# The band gap, minimum optical phonon frequency and isotopically pure lattice thermal conductivity at 300 K of crystals of space group R3m from calculation

I calculated the band gap, minimum optical phonon frequency and isotopically pure lattice thermal conductivity at 300 K of 10 crystals of space group R3m with r2SCAN, using the unnamed code, and collect the results in the table below.

| crystal | band gap (eV) | min. optical phonon at Γ (cm⁻¹) | lattice thermal conductivity at 300 K, single isotopes (W/(m K)) |
|---|---|---|---|
| Ga2In5Sb7 | 0.000 | 22 | 10 |
| Cd3Hg2Te5 | 0.252 | 18 | 1 |
| AlIn4Sb5 | 0.321 | 27 | 12 |
| AlIn4As5 | 0.417 | 34 | 17 |
| B5SbAs3P | 0.635 | 87 | 257 |
| Si7Ge | 0.730 | 83 | 83 |
| Zn5TeSeS3 | 0.751 | 37 | 10 |
| Cd5Se4S | 1.053 | 24 | 7 |
| Mg2ZnCd2Te5 | 1.566 | 22 | 5 |
| Zn3CdSeS3 | 2.003 | 66 | 12 |

On the whole, the minimum optical phonon frequency rises with the isotopically pure lattice thermal conductivity at 300 K: where the isotopically pure lattice thermal conductivity at 300 K is higher, the minimum optical phonon frequency is mostly higher too. I find a departure from this tendency in AlIn4Sb5 and Zn5TeSeS3. The isotopically pure lattice thermal conductivity at 300 K is 12 W/(m K) for AlIn4Sb5 and 10 W/(m K) for Zn5TeSeS3, so it is higher for AlIn4Sb5, yet the minimum optical phonon frequency of AlIn4Sb5, 27 cm⁻¹, is lower than the 37 cm⁻¹ of Zn5TeSeS3.